Results for crystals that contain nickel: density and volume per atom

Calculations with PW91 in GPAW gave the density and volume per atom of the 16 crystals that contain nickel listed here.

| crystal | structure | density (g/cm³) | volume per atom (Å³) |
|---|---|---|---|
| FeNiPdPt | Pmmm | 12.6 | 13.7 |
| AlNiPt | I4mm | 11.7 | 13.3 |
| AlNi2W | Heusler | 10.5 | 12.9 |
| HfNiSi | half-Heusler | 9.1 | 16.2 |
| NiCu | WC type | 8.9 | 11.4 |
| MnFeNi2 | P-6m2 | 8.6 | 11.0 |
| VNi3 | I4/mmm | 8.4 | 11.2 |
| ZrNi2 | cubic Laves | 8.2 | 14.1 |
| AlNiAg | I4mm | 7.5 | 14.2 |
| VNi2Si | Pmm2 | 7.0 | 11.7 |
| Ni7Si4 | P-6m2 | 6.8 | 11.6 |
| AlNiCu | I4mm | 6.8 | 12.2 |
| NiSb | zinc blende | 6.5 | 23.1 |
| YNi2B2C | I4/mmm | 6.1 | 10.9 |
| LiNiBrO6 | P312 | 4.1 | 10.8 |
| ZrNiF6 | Fm-3m | 3.4 | 16.3 |

- Of all entries, the volume per atom of NiSb was largest (23.1 Å³), and that of LiNiBrO6 was smallest (10.8 Å³).
- No clear relation between density and volume per atom was seen in this table.
- To convert to g/cm³, the ratio of mean atomic mass (u) to volume per atom (Å³) was multiplied by 1.6605. This ratio defines the density.

Densities calculated with PW91 are usually slightly too low because the volumes are usually slightly larger than measured.